The table we put together listed the basal-plane product of resistivity and mean free path and Poisson's ratio of 9 crystals that contain carbon, all calculated with PBE in GPAW.

```
crystal  structure  basal-plane product of resistivity and mean free path (×10⁻¹⁶ Ω m²)  Poisson's ratio
TaC      rock salt                                                                  7.0             0.23
TiNbC2      P4/mmm                                                                  9.8             0.20
HfNbC2      P4/mmm                                                                 10.6             0.20
ZrVC2       P4/mmm                                                                 12.8             0.21
HfMoC         P3m1                                                                 19.7             0.37
HfTiC2      P4/mmm                                                                 26.4             0.20
ZrTiC2      P4/mmm                                                                 28.0             0.21
ZrHfC2      P4/mmm                                                                 31.8             0.20
ZrWC          P3m1                                                                 42.6             0.33
```

Looking down the basal-plane product of resistivity and mean free path column, ZrWC came out on top with 42.6 ×10⁻¹⁶ Ω m², while TaC was at the other end with 7.0 ×10⁻¹⁶ Ω m². Here basal-plane product of resistivity and mean free path did not follow Poisson's ratio in either direction in any clear way. Averaged over the 4 crystals that contain zirconium, the basal-plane product of resistivity and mean free path came to 28.8 ×10⁻¹⁶ Ω m², and over the rest to 14.7 ×10⁻¹⁶ Ω m².